The table below lists the band gaps of 7 crystals of space group I-42d, as calculated with PBE in GPAW with local orbitals. The crystal structures had been relaxed beforehand with another method, PBEsol. Note the difference in kind: the mean atomic mass comes from the formula, not from the calculations.

```
crystal,band gap (eV),mean atomic mass (u)
BeSiN2,3.542,16.28
LiPN2,3.936,16.48
TiS2,1.395,37.33
AgPN2,2.062,41.71
GaCuSe2,0.183,72.80
InCuSe2,0.000,84.08
CdSnAs2,0.000,95.24
```

The 3 crystals that contain nitrogen have a mean band gap of 3.180 eV, the others one of 0.395 eV. There is a tendency for band gap and mean atomic mass to run in opposite directions: a larger band gap generally comes with a lower mean atomic mass. Not every pair fits, however. For LiPN2 and BeSiN2 the band gap is 3.936 eV and 3.542 eV, and the mean atomic mass is 16.48 u and 16.28 u, so the larger band gap here goes with the higher mean atomic mass.